## Calculated values of density of states near the Fermi level, transverse speed of sound and band gap across crystals that contain sulfur

We compute the density of states near the Fermi level, transverse speed of sound and band gap of 6 crystals that contain sulfur with PBE, using GPAW, and collect the results in the table below. Unlike the other columns, the mean atomic mass is not a calculated result. It follows from the formula alone.

```
crystal           DOS within 0.2 eV of the Fermi level (states/eV per atom)  transverse speed of sound (km/s)  mean atomic mass (u)  band gap (eV)
WS3 (ReO3 type)                                                       0.652                               3.0                  70.0           0.00
MgSnS2 (P4/mmm)                                                       0.061                               2.9                  51.8           0.00
MnS (rock salt)                                                       0.532                               3.0                  43.5           0.00
Ga3SbS4 (I4/mmm)                                                      0.478                               2.2                  57.4           0.00
ZnHgTeS (R3m)                                                         0.057                               1.7                 106.4           0.00
YPbPS (P4/mmm)                                                        0.057                               2.6                  89.8           0.00
```

The density of states near the Fermi level and the transverse speed of sound follow a common trend: where the density of states near the Fermi level is higher, the transverse speed of sound is usually higher too. Compared with MgSnS2, Ga3SbS4 has a higher density of states near the Fermi level (0.478 states/eV per atom against 0.061 states/eV per atom), yet a lower transverse speed of sound (2.2 km/s against 2.9 km/s), contrary to the trend.